# A table of density of states near the Fermi level, shear modulus, elastic constant C44 and elastic constant C12 for crystals that contain iridium

For 9 crystals that contain iridium, the density of states near the Fermi level, shear modulus, elastic constant C44 and elastic constant C12 were computed with PBEsol. The program used was GPAW. The table summarises the results.

```
crystal     structure  DOS within 0.2 eV of the Fermi level (states/eV per atom)  shear modulus (GPa)  C44 (GPa)  C12 (GPa)
AlCuIr   half-Heusler                                                      0.462                    8        7.1     164.92
Li2CdIr         F-43m                                                      0.337                   22       52.4      81.63
LiGa2Ir       Heusler                                                      0.386                   45       88.5     131.74
Hg2Ir          P4/mmm                                                      0.474                   54       70.2      38.27
LiAl2Ir       Heusler                                                      0.389                   67      111.3     123.77
ZnIr        CsCl type                                                      0.906                   88      139.8     208.43
TiIrWMo         F-43m                                                      0.748                  122      123.2     196.95
TiVIrMo         F-43m                                                      0.391                  122      101.2     143.85
IrRu2       CdI2 type                                                      0.922                  239      212.2     203.25
```

Among these crystals, the density of states near the Fermi level is highest for IrRu2 and lowest for Li2CdIr, with values of 0.922 states/eV per atom and 0.337 states/eV per atom respectively. The table suggests a connection between density of states near the Fermi level and elastic constant C12. Crystals with a higher density of states near the Fermi level usually show a higher elastic constant C12 as well. The tendency does not hold for every pair. Compare Hg2Ir and LiGa2Ir: Hg2Ir has the higher density of states near the Fermi level (0.474 states/eV per atom against 0.386 states/eV per atom), while its elastic constant C12 is lower (38.27 GPa against 131.74 GPa). The 3 crystals that contain lithium have a mean density of states near the Fermi level of 0.371 states/eV per atom, while the others have a mean of 0.650 states/eV per atom.